### Computed data for crystals that contain phosphorus: band gap, Young's modulus, bulk modulus and mean nearest-neighbour distance

We calculated the band gap, Young's modulus, bulk modulus and mean nearest-neighbour distance of 9 crystals that contain phosphorus with PBEsol in the unnamed plane-wave code. The table collects the results.

| crystal | structure | band gap (eV) | Young's modulus (GPa) | bulk modulus (GPa) | mean nearest-neighbour distance (Å) |
|---|---|---|---|---|---|
| Ga6PN5 | Cm | 0.452 | 198.1 | 130.87 | 1.79 |
| Ga6PN5 | P31m | 1.302 | 229.2 | 161.07 | 1.98 |
| Ga2BP3 | Cmc2_1 | 1.038 | 177.8 | 106.43 | 2.10 |
| InBP2 | R3m | 0.000 | 110.7 | 86.42 | 2.12 |
| Ga4As3P | Amm2 | 0.697 | 113.2 | 73.05 | 2.41 |
| Ga3SbAsP | P3m1 | 0.000 | 97.1 | 65.21 | 2.43 |
| LuPd4P2 | P4_2/mnm | 0.000 | 84.4 | 167.78 | 2.45 |
| AlGaSbP | P222_1 | 0.349 | 94.0 | 65.77 | 2.46 |
| GaInAsP | P-4m2 | 0.381 | 92.8 | 68.05 | 2.47 |

The crystals with a higher Young's modulus mostly have a smaller mean nearest-neighbour distance. One exception is Ga6PN5 (P31m), whose Young's modulus (229.2 GPa) is higher than that of Ga6PN5 (Cm) (198.1 GPa) while its mean nearest-neighbour distance (1.98 Å) is larger than that of Ga6PN5 (Cm) (1.79 Å).